### Calculated minimum direct gap, ionisation energy and electron affinity for films with (100) faces

This table lists the minimum direct gap, ionisation energy and electron affinity of 11 films with (100) faces, as calculated with revPBE in GPAW. The crystal structures had been relaxed with PBE before these calculations.

```
crystal,crystal structure,film,minimum direct gap (eV),ionisation energy (eV),electron affinity (eV)
Pb5Te2Se3(100),C2/m,19.4 Å,0.616,4.35,3.74
Al4Ga2Sb3As3(100),–,"8 Å, Sb at the surface",0.958,4.56,3.93
Ga3As2P(100),Imm2,4.0 Å,1.972,5.17,3.36
Hg5Te3Se2(100),C2,15.4 Å,0.518,5.25,4.75
GaPSe4(100),I-4,12.0 Å,1.424,5.41,4.09
Li3AgBrCl3(100),I4mm,12.9 Å,3.413,5.66,2.97
YClO(100),P4/nmm,9.8 Å,4.620,5.83,1.57
ZrO2(100),P4_2/nmc,3.6 Å,3.720,6.11,2.49
Al2O3(100),C2/m,11.6 Å,4.491,6.81,2.43
HfO2(100),Pca2_1,10.5 Å,4.242,6.89,2.64
GeO2(100),Pbcn,4.4 Å,2.151,7.89,5.74
```

As a rule, a larger electron affinity goes with a smaller minimum direct gap in this table, though not in every case. Compared with Pb5Te2Se3(100), GeO2(100) has the larger electron affinity (5.74 eV against 3.74 eV), yet its minimum direct gap, at 2.151 eV against 0.616 eV, is larger. Of the crystals in the table, 5 contain oxygen. Their mean minimum direct gap is 3.845 eV, while the remaining ones average 1.484 eV. Of all entries, YClO(100) has the largest minimum direct gap, at 4.620 eV, and Hg5Te3Se2(100) the smallest, at 0.518 eV.